# Computed defect formation energy and maximum gap near the Fermi level of point defects in crystals that contain sulfur

Given below: defect formation energy and maximum gap near the Fermi level of 12 point defects in crystals that contain sulfur. All values were calculated with PBE+D3(BJ), using Quantum ESPRESSO.

| crystal | crystal structure | defect | defect formation energy (eV) | max. gap near the Fermi level (eV) |
|---|---|---|---|---|
| GaInS2 | R3m | Ga-on-In antisite, cell of 28 atoms | −0.423 | 0.97 |
| Ga3InSe3S | P3m1 | Ga-on-In antisite, cell of 32 atoms | −0.321 | 0.73 |
| Sn2Se3S | C2/m | S-on-Se antisite (site 2 of 3), cell of 24 atoms | −0.228 | 0.57 |
| SnSeS | P2_1/m | Se vacancy, +1.6% biaxial strain in the (100) plane, cell of 23 atoms | 1.450 | 0.44 |
| GaInSeS | P-6m2 | Se vacancy, cell of 31 atoms | 1.704 | 0.64 |
| GaIn3Se2S2 | P3m1 | Se vacancy (site 2 of 2), cell of 31 atoms | 1.952 | 0.53 |
| In2SeS | P-6m2 | Se vacancy, cell of 31 atoms | 2.118 | 0.55 |
| Sb2SeSI2 | Pmn2_1 | Sb-on-I antisite (site 2 of 2), cell of 24 atoms | 2.389 | 0.55 |
| SbSI | Pnma | Sb-on-I antisite, cell of 24 atoms | 2.583 | 0.35 |
| Ga2In2SeS3 | P3m1 | Ga vacancy (site 1 of 2), +1.5% biaxial strain in the (0001) plane, cell of 31 atoms | 2.863 | 0.33 |
| Sn2SeS3 | P3m1 | Sn vacancy (next to 6 S), −1% biaxial strain in the (0001) plane, cell of 23 atoms | 3.491 | 0.76 |
| SnS2 | CdI2 type | S-on-Sn antisite, +1% biaxial strain in the (0001) plane, cell of 27 atoms | 3.647 | 1.15 |

The largest maximum gap near the Fermi level belongs to the S-on-Sn antisite in SnS2, at 1.15 eV. The smallest belongs to the Ga vacancy in Ga2In2SeS3, at 0.33 eV. No clear link between maximum gap near the Fermi level and defect formation energy is visible here. Of the crystals, 9 contain selenium. Their mean maximum gap near the Fermi level is 0.57 eV, against 0.82 eV for the others.

All defects are taken as neutral. The energies refer to exchange of atoms with the pure elements.